### Calculated formation energy and density of crystals that contain silicon

The values below are calculated, not measured. They give the formation energy and density of 6 crystals that contain silicon, from MACE-MPA-0 runs in MACE 0.3.16.

```
crystal     structure  formation energy (eV/atom)  density (g/cm³)
Si5Ge3             Cm                        0.08            3.341
Si2GeSnO8        Immm                       -2.20            5.433
Si3Sn2Pb3        P3m1                        0.33            6.246
Ti2NiPtSi2     Pmc2_1                       -0.93            7.928
MnCoRuSi        F-43m                       -0.42            8.269
TaW4Si9Ge        I4mm                       -0.32            9.931
```

TaW4Si9Ge has the highest density in the table, 9.931 g/cm³. Si5Ge3 has the lowest, 3.341 g/cm³. No clear pattern connects the density with the formation energy in this table.

These calculations do not show whether all of these crystals can be made. Some of them exist only on paper.